## Results for crystals that contain oxygen: mean nearest-neighbour distances

Using Quantum ESPRESSO 7.5 with LDA+U, we calculated the mean nearest-neighbour distances of 10 crystals that contain oxygen. The table summarizes the values. The mean atomic mass column follows from the chemical formula and does not depend on the calculations.

| crystal | mean nearest-neighbour distance (Å) | mean atomic mass (u) |
|---|---|---|
| SiO2 (P4_2/mnm) | 1.76 | 20 |
| Mg3ZnO4 (Pm-3m) | 2.09 | 25 |
| MgZnO2 (P3m1) | 1.95 | 30 |
| KLaTi2O6 (Amm2) | 2.08 | 37 |
| KLaTi2O6 (Fm-3m) | 2.09 | 37 |
| VCdO3 (Cmcm) | 1.84 | 42 |
| SrTi2PbO6 (P4/mmm) | 2.10 | 49 |
| Ba2ZrTiO6 (Fm-3m) | 2.16 | 51 |
| BaTi2PbO6 (P4/mmm) | 2.12 | 54 |
| Ba2HfTiO6 (Fm-3m) | 2.16 | 60 |

In most cases, a larger mean nearest-neighbour distance goes together with a higher mean atomic mass. One exception: Mg3ZnO4 has a larger mean nearest-neighbour distance than VCdO3 (2.09 Å against 1.84 Å), while the mean atomic mass of Mg3ZnO4 is lower (25 u against 42 u). Two crystals with nearly equal mean nearest-neighbour distance are Mg3ZnO4 (2.09 Å) and SrTi2PbO6 (2.10 Å). Their mean atomic mass still differs clearly: 25 u for Mg3ZnO4, 49 u for SrTi2PbO6.